Here are the calculated minimum direct gaps of 9 crystals that contain aluminium. Method: PBEsol+D3(BJ), run in VASP 6.6.1. The structures were relaxed beforehand with PBE+D3(BJ). The mean atomic mass is not a calculated result. It follows from the formula.

| crystal | mean atomic mass (u) | minimum direct gap (eV) |
|---|---|---|
| AlAuSe2 (Pmn2_1) | 95.47 | 0.32 |
| Al4Se3S3 (P2/m) | 44.10 | 0.56 |
| AlGaIn2N4 (Pmm2) | 47.80 | 0.73 |
| AlB3P2N2 (Pmm2) | 18.67 | 1.14 |
| Al2TeSe (R3m) | 65.13 | 1.17 |
| AlInS3 (Cm) | 47.60 | 1.84 |
| AlB3N4 (Imm2) | 14.43 | 2.67 |
| AlB5N6 (P-62m) | 13.76 | 2.75 |
| AlGaB2N4 (Pmm2) | 21.79 | 2.80 |

Of all crystals here, AlGaB2N4 has the largest minimum direct gap (2.80 eV) and AlAuSe2 the smallest minimum direct gap (0.32 eV). The mean atomic mass and the minimum direct gap mostly run against each other: a higher mean atomic mass usually means a smaller minimum direct gap. Al2TeSe and Al4Se3S3 break the trend. With 65.13 u, the mean atomic mass of Al2TeSe is higher than the 44.10 u of Al4Se3S3. The minimum direct gap of Al2TeSe is larger, though: 1.17 eV against 0.56 eV. The same holds for AlInS3 and AlB3P2N2. AlInS3 has a higher mean atomic mass than AlB3P2N2 (47.60 u and 18.67 u). Its minimum direct gap, however, is larger (1.84 eV and 1.14 eV). Of the crystals, 4 contain boron. Their mean minimum direct gap is 2.34 eV, against 0.92 eV for the others.